## Data brief: minimum direct gaps of crystals of three elements

Below are minimum direct gaps of 7 crystals of three elements. None of the values is measured. They were computed in Quantum ESPRESSO with HSE06. Before these calculations, each structure was relaxed with r2SCAN+D3(BJ). Unlike the other columns, the mean atomic mass is taken from the formula.

```
crystal  structure  mean atomic mass (u)  minimum direct gap (eV)
AlPO4        I-42m                 20.33                      7.7
ZrTiCl8         P2                 42.27                      3.8
ScAlCl6         R3                 35.58                      5.4
ScHO2       Cmc2_1                 19.49                      6.2
AlPS4         I222                 31.03                      3.8
ZnPS3         C2/m                 38.51                      3.6
ZrNCl         R-3m                 46.89                      3.2
```

The largest minimum direct gap belongs to AlPO4, at 7.7 eV. The smallest belongs to ZrNCl, at 3.2 eV. The mean atomic mass and the minimum direct gap tend to move in opposite directions. Crystals with a higher mean atomic mass mostly have a smaller minimum direct gap.

AlPO4 and ScHO2 form an exception. AlPO4 has a higher mean atomic mass (20.33 u against 19.49 u). Its minimum direct gap is larger all the same (7.7 eV against 6.2 eV). Of the crystals listed, 3 contain aluminium. On average, their minimum direct gap is 5.6 eV. For the others it is 4.2 eV.